**Calculated surface energy and mean nearest-neighbour distance of films that contain oxygen**

This table gives surface energy and mean nearest-neighbour distance for 17 films that contain oxygen. None of these values are measured. They come from SevenNet-l3i5 calculations carried out in SevenNet.

<table>
<tr><th>crystal</th><th>crystal structure</th><th>film</th><th>surface energy (J/m²)</th><th>mean nearest-neighbour distance (Å)</th></tr>
<tr><td>Mg3ZnO4(010)</td><td>C2/m</td><td>4.5 Å</td><td>1.970</td><td>2.05</td></tr>
<tr><td>SiGeO4(001)</td><td>P2_1/c</td><td>9.4 Å</td><td>1.456</td><td>1.74</td></tr>
<tr><td>ZnO(110)</td><td>rock salt</td><td>6.1 Å</td><td>1.260</td><td>2.02</td></tr>
<tr><td>Ti2O3(0001)</td><td>R-3c</td><td>6.9 Å</td><td>1.245</td><td>1.94</td></tr>
<tr><td>LuOF(0001)</td><td>R-3m</td><td>12.4 Å</td><td>1.132</td><td>2.26</td></tr>
<tr><td>HfO2(100)</td><td>P4_2/nmc</td><td>19.5 Å</td><td>1.098</td><td>2.05</td></tr>
<tr><td>Li3Zn2SbO6(010)</td><td>C2/m</td><td>9.2 Å</td><td>0.892</td><td>2.02</td></tr>
<tr><td>HfTiO4(100)</td><td>P-42_1m</td><td>9.5 Å</td><td>0.873</td><td>1.90</td></tr>
<tr><td>Mg5ZnO6(100)</td><td>C2/m</td><td>12.7 Å</td><td>0.857</td><td>2.12</td></tr>
<tr><td>MgSnO3(0001)</td><td>R-3</td><td>14.1 Å</td><td>0.842</td><td>2.03</td></tr>
<tr><td>Mg4VO5(001)</td><td>I4/m</td><td>8.5 Å</td><td>0.820</td><td>2.11</td></tr>
<tr><td>In2Si2O7(110)</td><td>C2/m</td><td>10.5 Å</td><td>0.783</td><td>1.74</td></tr>
<tr><td>Cd2SnO4(010)</td><td>Pbam</td><td>5.0 Å</td><td>0.759</td><td>2.11</td></tr>
<tr><td>CoAs2O6(10-11)</td><td>P-31m</td><td>6.1 Å</td><td>0.699</td><td>1.82</td></tr>
<tr><td>YTaO4(100)</td><td>I-4m2</td><td>8.0 Å</td><td>0.598</td><td>1.98</td></tr>
<tr><td>Sr2CuO3(001)</td><td>Immm</td><td>12.5 Å</td><td>0.587</td><td>2.15</td></tr>
<tr><td>SrCO3(110)</td><td>Pnma</td><td>5.6 Å</td><td>0.491</td><td>1.52</td></tr>
</table>

Mg3ZnO4(010) has the highest surface energy in the table (1.970 J/m²), and SrCO3(110) the lowest (0.491 J/m²). Knowing the mean nearest-neighbour distance of a crystal in this table tells you little about its surface energy. If we separate out the 4 crystals that contain zinc, their mean surface energy comes to 1.245 J/m², against 0.876 J/m² for the rest.